### Ionisation energy, minimum direct gap and electron affinity for a set of films with (100) faces

This table holds calculated ionisation energy, minimum direct gap and electron affinity for 10 films with (100) faces. The calculations used PBE+D3 and were run in VASP. Structures were taken from an earlier relaxation with PBE.

```
crystal         crystal structure    film  ionisation energy (eV)  minimum direct gap (eV)  electron affinity (eV)
SiO2(100)                P4_12_12   7.6 Å                     8.0                    5.457                    2.55
SrI2(100)                    Pnma   6.3 Å                     6.4                    3.992                    2.42
Na4AgCl5(100)                Immm   8.0 Å                     5.6                    2.685                    3.11
Mg2SnO4(100)                 Pbam  10.4 Å                     6.5                    1.845                    4.81
Al2InAs2P(100)               Imm2   8.2 Å                     5.3                    1.572                    4.06
AlGa2P3(100)                 Imm2  11.7 Å                     5.5                    1.543                    4.22
Al2AsP(100)                 P-4m2   9.9 Å                     5.4                    1.170                    4.59
GaCuS2(100)                Pmn2_1   3.8 Å                     5.2                    1.133                    4.05
AlGaInAs3(100)               Imm2   8.3 Å                     5.0                    1.041                    3.94
Si2PbC3(100)                 Imm2   6.5 Å                     5.0                    0.597                    4.73
```

In most cases, the crystal with the higher ionisation energy also has the larger minimum direct gap. The tendency does not hold for Mg2SnO4(100) and SrI2(100). Here Mg2SnO4(100) has the higher ionisation energy, 6.5 eV against 6.4 eV, but a smaller minimum direct gap, 1.845 eV against 3.992 eV.

SrI2(100) and Mg2SnO4(100) have nearly the same ionisation energy, 6.4 eV and 6.5 eV. Their minimum direct gaps differ clearly: 3.992 eV against 1.845 eV. The mean ionisation energy is 5.3 eV for crystals that contain aluminium, of which there are 4. For the rest it is 6.1 eV.